**Effective hole mass and effective electron mass for a set of crystals of space group C2/m that contain oxygen**

For this exercise I calculated the effective hole mass and effective electron mass of 11 crystals of space group C2/m that contain oxygen with PBE+D3(BJ), running CP2K, and collected the results in the table below. Before these calculations, I relaxed the crystal structures with a different method, PBEsol. The formula alone fixes the mean atomic mass, so this column does not depend on the calculations.

| crystal | mean atomic mass (u) | hole mass (mₑ) | electron mass (mₑ) |
|---|---|---|---|
| Mg2P2O7 | 20 | 2.20 | 0.46 |
| Zn2As2O7 | 36 | 1.86 | 0.29 |
| Cd2As2O7 | 44 | 1.64 | 0.27 |
| SiGe2SnO8 | 35 | 1.45 | 0.25 |
| Mg2ZnO3 | 27 | 1.42 | 0.30 |
| InCu7O4 | 52 | 1.41 | 0.17 |
| Mg2As2O7 | 28 | 1.39 | 0.40 |
| LuGaO3 | 59 | 1.22 | 0.35 |
| AlGaAg2O4 | 47 | 1.15 | 0.25 |
| LiAg7O4 | 69 | 0.47 | 1.30 |
| TlCu7O4 | 59 | 0.36 | 0.16 |

The largest effective hole mass in the table belongs to Mg2P2O7 (2.20 mₑ), the smallest to TlCu7O4 (0.36 mₑ). On the whole, effective hole mass falls as mean atomic mass rises in this table, though not in every case. Compare Zn2As2O7 with Mg2ZnO3: with mean atomic mass values of 36 u and 27 u, the mean atomic mass of Zn2As2O7 is higher. Its effective hole mass, however, is larger, at 1.86 mₑ against 1.42 mₑ. I also find an exception in Cd2As2O7 and Mg2As2O7. With a higher mean atomic mass than Mg2As2O7 (44 u versus 28 u), Cd2As2O7 still has a larger effective hole mass, 1.64 mₑ versus 1.39 mₑ. Averaged over the 3 crystals that contain magnesium, the effective hole mass is 1.67 mₑ, against 1.20 mₑ for the rest.